**Calculated degree of spin polarisation near the Fermi level and mean nearest-neighbour distance for crystals that contain tungsten**

I calculated the degree of spin polarisation near the Fermi level and mean nearest-neighbour distance of 12 crystals that contain tungsten with PBEsol, using VASP 6.6.1, and collected the results in the following table. The mean atomic mass followed from the formula and was therefore not one of the calculated results.

```
crystal	structure	degree of spin polarisation (%)	mean atomic mass (u)	mean nearest-neighbour distance (Å)
Sr2CoWO6	I4/m	99	51.4	2.07
VWN2	P3m1	37	65.7	1.89
Al6WMo	C2/m	0	55.2	2.69
Co3Ir3W2	Amm2	1	140.1	2.56
TiW	P4/mmm	2	115.9	2.64
MnW2B2	P4/mbm	11	88.8	2.13
Mn3Zn4W	P4/mmm	14	76.3	2.56
VW4N5	I4/m	55	85.6	2.10
Co2WSi	Heusler	45	82.4	2.48
TaCo4Ir2W	Amm2	5	123.1	2.54
NbCo6W	P-6m2	6	78.8	2.45
Co3Ni3PtW	P-4m2	43	91.5	2.51
```

Crystals with a higher degree of spin polarisation near the Fermi level tended to have a smaller mean nearest-neighbour distance. The trend was broken by Co3Ni3PtW and MnW2B2: although the degree of spin polarisation near the Fermi level of Co3Ni3PtW (43 %) was higher than that of MnW2B2 (11 %), its mean nearest-neighbour distance (2.51 Å) was larger than that of MnW2B2 (2.13 Å). Sr2CoWO6 had the highest degree of spin polarisation near the Fermi level of all the crystals, 99 %, whereas the degree of spin polarisation near the Fermi level of Al6WMo was the lowest, 0 %.

These calculations did not show whether all of these crystals can actually be made, and some of them exist only on paper.